All values in the table were calculated with PBEsol in VASP and give the minimum direct gap and elastic constant C12 of 9 crystals that contain oxygen.

| crystal | structure | minimum direct gap (eV) | C12 (GPa) |
|---|---|---|---|
| PbO2 | rutile | 1.145 | 126 |
| Ti2SnPbO6 | Fm-3m | 1.225 | 126 |
| K2SrNb2O7 | I4/mmm | 1.919 | 52 |
| SrO | NiAs type | 3.038 | 68 |
| BaSrTi2O6 | R3m | 2.066 | 93 |
| Sc2AlGaO6 | P-6m2 | 3.349 | 151 |
| Na2NbBiO6 | R3 | 1.580 | 70 |
| BaZrO3 | cubic perovskite | 3.350 | 83 |
| K2Na2I2O | I4/mmm | 1.406 | 3 |

BaZrO3 has the largest minimum direct gap in the table (3.350 eV), and PbO2 has the smallest minimum direct gap (1.145 eV). The data show no clear connection between the minimum direct gap and the elastic constant C12.